The following table collects calculated mean nearest-neighbour distance, density and minimum direct gap for 19 crystals that contain cadmium. We obtain them with PBEsol in GPAW.

| crystal | mean nearest-neighbour distance (Å) | density (g/cm³) | minimum direct gap (eV) |
|---|---|---|---|
| ZnCdHgTe3 (P3m1) | 2.7177 | 6.59 | 0.2 |
| Cd2HgTe3 (I-4m2) | 2.8048 | 6.56 | 0.2 |
| CdCu2SnO4 (C2/m) | 1.9195 | 6.33 | 0.4 |
| CdHgS2 (P6_3mc) | 2.5304 | 6.24 | 0.2 |
| Zn2CdO3 (Cmc2_1) | 2.0036 | 6.18 | 0.2 |
| CdSnO2 (I4mm) | 2.1585 | 6.14 | 0.9 |
| Cd5Te4Se (R3m) | 2.7478 | 5.86 | 0.4 |
| Cd4Te3S (Pmm2) | 2.6645 | 5.73 | 0.5 |
| ZnBeCd4Te4Se2 (P3m1) | 2.5867 | 5.70 | 0.3 |
| Cd2PbSeS2 (P3m1) | 2.6011 | 5.61 | 1.3 |
| CdF2 (rutile) | 2.2138 | 5.49 | 2.7 |
| ZnCdSi2Se6 (R3) | 2.4235 | 5.45 | 0.6 |
| Cd4TeSeS2 (Pm) | 2.5671 | 5.42 | 0.2 |
| MgCd3Te4 (P-4m2) | 2.7948 | 5.37 | 1.0 |
| CdSnSe2 (R3m) | 2.6851 | 5.05 | 1.2 |
| Ga2CdS4 (spinel) | 2.4693 | 4.52 | 1.6 |
| Ga2CdS4 (Cccm) | 2.3758 | 4.38 | 1.0 |
| Cs3CdBr5 (I4/mcm) | 3.0431 | 4.27 | 3.1 |
| KCdP (P4/nmm) | 2.9066 | 4.06 | 0.6 |

The density ranges from 4.06 g/cm³ for KCdP to 6.59 g/cm³ for ZnCdHgTe3. In most cases, a crystal with a higher density shows a smaller minimum direct gap. CdF2 runs against this tendency: its density is higher than that of KCdP (5.49 g/cm³ against 4.06 g/cm³), yet its minimum direct gap is larger (2.7 eV against 0.6 eV). Another exception comes from CdSnO2 and Cd4TeSeS2. The density of CdSnO2 is higher (6.14 g/cm³ versus 5.42 g/cm³), yet CdSnO2 has a larger minimum direct gap than Cd4TeSeS2, with 0.9 eV compared with 0.2 eV.